Calculations with PBE+D3 in CP2K gave the band gaps shown here for 7 crystals of space group P4/nmm. Lattice parameters and atomic positions come from an earlier relaxation with PBEsol. The mean atomic mass is not a calculated result. It follows from the chemical formula. As a rule, PBE+D3 gives band gaps smaller than those measured.

\begin{tabular}{lrr}
\hline
crystal & mean atomic mass (u) & band gap (eV) \\
\hline
Cd3SiO5 & 49 & 1.04 \\
BaClF & 64 & 5.39 \\
CaClF & 32 & 5.63 \\
SrClF & 47 & 5.97 \\
LaCuSb2 & 111 & 0.00 \\
LaBiSe2O & 104 & 0.62 \\
BaIF & 94 & 3.89 \\
\hline
\end{tabular}

Of all entries, SrClF has the largest band gap, 5.97 eV, and LaCuSb2 the smallest band gap, 0.00 eV. A larger band gap mostly goes with a lower mean atomic mass in this set. An exception is BaClF: its band gap is larger than that of Cd3SiO5 (5.39 eV against 1.04 eV), but its mean atomic mass is higher (64 u against 49 u).